For 7 crystals of space group Cc, the formation energy, density and mean nearest-neighbour distance were obtained from PET-MAD-S 1.6 calculations in UPET and are collected in the following table. The mean atomic mass is included for reference and is derived from the chemical formula rather than from the calculations.

| crystal | formation energy (eV/atom) | mean atomic mass (u) | density (g/cm³) | mean nearest-neighbour distance (Å) |
|---|---|---|---|---|
| Ga3P2N | -0.44 | 47.52 | 4.7 | 2.104 |
| ZnPdIr2B2 | -0.37 | 96.31 | 13.0 | 2.171 |
| Cu2SnS3 | -0.45 | 57.00 | 4.7 | 2.314 |
| Al3AsP2 | -0.69 | 36.30 | 2.8 | 2.385 |
| Cu2GeSe3 | -0.29 | 72.77 | 5.6 | 2.386 |
| Ga2BSb3 | 0.01 | 85.92 | 5.8 | 2.411 |
| Si5GeSb8 | 0.31 | 84.80 | 4.7 | 2.602 |

The lowest formation energy is obtained for Al3AsP2, with -0.69 eV/atom, and the highest for Si5GeSb8, with 0.31 eV/atom. A higher mean atomic mass is generally accompanied by a higher formation energy, although the trend is not strict. This tendency does not hold for ZnPdIr2B2 and Si5GeSb8. Although ZnPdIr2B2 has the higher mean atomic mass of the two (96.31 u against 84.80 u), its formation energy, -0.37 eV/atom, is lower than that of Si5GeSb8, 0.31 eV/atom.